Here are 13 crystals that contain gallium together with their effective electron mass and effective hole mass. These values are calculated, not measured: the method is PBEsol, and the program is VASP. All crystal structures were first relaxed with PBE, and the calculations were then done on those structures. Note the difference in kind here: the mean atomic mass comes from the formula alone, not from the calculations.

| crystal | structure | electron mass (mₑ) | hole mass (mₑ) | mean atomic mass (u) |
|---|---|---|---|---|
| Y4AlGaN6 | P-3m1 | 0.30 | 0.5 | 44.7 |
| YSc4Ga2InN8 | C222 | 0.24 | 0.3 | 39.7 |
| Ga3In2N5 | C2 | 0.06 | 0.2 | 50.9 |
| GaInB2N4 | P3m1 | 0.31 | 0.7 | 32.8 |
| AlGaIn2N4 | Cm | 0.10 | 0.2 | 47.8 |
| Sc2AlGaO6 | R3 | 2.22 | 1.9 | 28.3 |
| Ga4AsP3 | Amm2 | 0.08 | 0.2 | 55.8 |
| Lu3ScAl2Ga2O12 | R3 | 0.41 | 2.9 | 47.8 |
| YGaO3 | R3c | 0.43 | 2.7 | 41.3 |
| ScZnGaO4 | Imma | 0.27 | 1.3 | 34.9 |
| Sc3Zn2GaO8 | Cm | 0.38 | 1.2 | 33.1 |
| Sc2GaInO6 | P1 | 0.39 | 2.6 | 37.0 |
| Ga4Tl4TeSe6S | Amm2 | 0.35 | 0.7 | 108.1 |

- Comparing the columns, crystals with a larger effective hole mass mostly have a larger effective electron mass as well.
- A departure from this is found for ScZnGaO4 and Ga4Tl4TeSe6S. Although the effective hole mass of ScZnGaO4 is larger (1.3 mₑ versus 0.7 mₑ), its effective electron mass is smaller (0.27 mₑ versus 0.35 mₑ).
- The effective electron mass ranges from 0.06 mₑ for Ga3In2N5 up to 2.22 mₑ for Sc2AlGaO6.
- The 4 crystals that contain aluminium have a mean effective electron mass of 0.76 mₑ. For the others, the mean is 0.28 mₑ.